### Crystals of the Cu3Au type: density of states near the Fermi level and lattice parameter a

Computed with vdW-DF-C09 (SIESTA 5.4.2): density of states near the Fermi level and lattice parameter a for 14 crystals of the Cu3Au type. Mean atomic mass comes straight from the formula, not from the calculations.

\begin{tabular}{lrrr}
\hline
crystal & DOS within 0.2 eV of the Fermi level (states/eV per atom) & a (Å) & mean atomic mass (u) \\
\hline
Sc3In & 1.763 & 4.4630 & 62.42 \\
Ni3Pt & 1.637 & 3.6063 & 92.79 \\
NiPt3 & 1.603 & 3.8282 & 160.98 \\
Nb3Si & 1.023 & 4.0399 & 76.70 \\
ScIr3 & 0.994 & 3.8980 & 155.40 \\
InPt3 & 0.757 & 4.0083 & 175.01 \\
FeNi3 & 0.745 & 3.4921 & 57.98 \\
VIr3 & 0.544 & 3.8007 & 156.90 \\
LaIn3 & 0.481 & 4.7245 & 120.84 \\
VZn3 & 0.458 & 3.7499 & 61.77 \\
YIn3 & 0.438 & 4.5815 & 108.34 \\
TaIr3 & 0.367 & 3.8920 & 189.40 \\
CdAu3 & 0.298 & 4.1433 & 175.83 \\
InAg3 & 0.290 & 4.1448 & 109.61 \\
\hline
\end{tabular}

The density of states near the Fermi level says little about the lattice parameter a here. The lattice parameter a ranges from 3.4921 Å for FeNi3 to 4.7245 Å for LaIn3.